### Computed maximum atomic spin moment and gap between filled and empty levels for point defects in crystals that contain silicon

Listed below are the maximum atomic spin moment and gap between filled and empty levels of 7 point defects in crystals that contain silicon, as calculated with r2SCAN using VASP 6.6.1.

```
crystal  crystal structure                                                   defect  max. spin moment of an atom (μB)  gap between filled and empty levels (eV)
SiGe5N8                I-4                                                  6.25% O                              0.34                                      0.35
SiP                      –  Si-on-P antisite (site 3 of 3), sheet, cell of 36 atoms                              0.23                                      0.79
SiO2                P3_221                                                 16.7% Au                              0.26                                      0.29
HfSiO4            I4_1/amd                                                   25% Al                              0.13                                      0.00
Si3N4                I-43d                                C-doped, cell of 28 atoms                              0.39                                      1.69
Si5SnN8                 Pm                                                  6.25% O                              0.27                                      0.48
TiSiC2                P3m1                               In-doped, cell of 36 atoms                              0.06                                      0.00
```

In general, a larger gap between filled and empty levels is accompanied by a larger maximum atomic spin moment. This trend is not followed by the Si-on-P antisite in SiP and SiGe5N8 with 6.25% O. For the Si-on-P antisite in SiP, the gap between filled and empty levels is 0.79 eV and the maximum atomic spin moment is 0.23 μB, while for SiGe5N8 with 6.25% O they are 0.35 eV and 0.34 μB. Thus the gap between filled and empty levels of the Si-on-P antisite in SiP is larger, but its maximum atomic spin moment is smaller. The mean gap between filled and empty levels amounts to 0.84 eV for the 3 crystals that contain nitrogen and to 0.27 eV for all other crystals in the table.